The table lists the maximum shift of a host atom, outward shift of the neighbours and defect formation energy of 13 sodium vacancies, calculated with MACE-MPA-0 in MACE 0.3.16.

```
crystal    crystal structure                                      defect  max. shift of a host atom (Å)  mean outward shift of neighbours (Å)  defect formation energy (eV)
Na4SnO3                   Cc  Na vacancy (site 4 of 4), cell of 31 atoms                           0.36                                  0.30                         1.289
Na6LiAgS4               C2/m  Na vacancy (4-fold site), cell of 23 atoms                           0.49                                  0.20                         2.256
NaH                rock salt                Na vacancy, cell of 31 atoms                           0.16                                  0.16                         0.755
NaSbO2                  C2/c                Na vacancy, cell of 31 atoms                           0.28                                  0.14                         1.996
Na4SiO4                  P-1  Na vacancy (site 1 of 4), cell of 35 atoms                           0.18                                  0.12                         2.630
Na2PtC2                P-3m1                Na vacancy, cell of 29 atoms                           0.19                                  0.07                         1.491
Na3GdBr6                  R3  Na vacancy (site 2 of 3), cell of 29 atoms                           0.34                                  0.06                         2.833
Na2IrO3                 C2/m  Na vacancy (site 3 of 3), cell of 35 atoms                           0.10                                  0.05                         1.899
NaCu4S4                P-3m1                Na vacancy, cell of 35 atoms                           0.06                                 −0.01                         1.790
NaAg2            cubic Laves                Na vacancy, cell of 23 atoms                           0.18                                 −0.03                         0.749
Na2AuAs                 Cmcm                Na vacancy, cell of 31 atoms                           0.35                                 −0.05                         1.089
NaCdP                 P6_3mc                Na vacancy, cell of 23 atoms                           0.20                                 −0.05                         1.311
NaLiPt4                F-43m                Na vacancy, cell of 23 atoms                           0.56                                 −0.15                         1.987
```

The defect formation energy of the Na vacancy in Na3GdBr6, 2.833 eV, is the maximum of the set. The minimum, 0.749 eV, belongs to the Na vacancy in NaAg2. The data give no consistent trend linking maximum shift of a host atom to defect formation energy. Defect formation energy is almost the same for the Na vacancy in NaSbO2 and the Na vacancy in NaLiPt4 (1.996 eV, 1.987 eV), whereas their maximum shift of a host atom values are 0.28 Å and 0.56 Å. All defects are neutral, and their energies refer to exchange of atoms with the pure elements.